Below are birefringence, minimum optical phonon frequency, refractive index and longitudinal speed of sound of 7 crystals that contain gallium. All values were calculated with PBEsol in the unnamed code.

| crystal | structure | birefringence, extraordinary less ordinary index | min. optical phonon at Γ (cm⁻¹) | long-wavelength refractive index | longitudinal speed of sound (km/s) |
|---|---|---|---|---|---|
| ScGaIn2O6 | P-6m2 | -0.0088 | 77 | 2.16 | 6.6 |
| LiGaSnS4 | I-4 | 0.1054 | 94 | 2.37 | 3.8 |
| KMg2GaS4 | I-42m | -0.0499 | 96 | 2.16 | 4.9 |
| LiMg2GaS4 | I-42m | 0.0345 | 114 | 2.12 | 5.6 |
| Al4GaN5 | R-3m | -0.0017 | 135 | 2.37 | 10.5 |
| Ga2O3 | R-3c | -0.0312 | 152 | 2.11 | 7.4 |
| Al4GaN5 | I-4 | -0.0016 | 246 | 2.20 | 9.6 |

The highest longitudinal speed of sound belongs to Al4GaN5 (R-3m) (10.5 km/s), the lowest to LiGaSnS4 (3.8 km/s). A higher minimum optical phonon frequency is mostly found in crystals whose longitudinal speed of sound is higher. An exception: ScGaIn2O6 has a higher longitudinal speed of sound than KMg2GaS4 (6.6 km/s against 4.9 km/s), while its minimum optical phonon frequency is lower (77 cm⁻¹ against 96 cm⁻¹).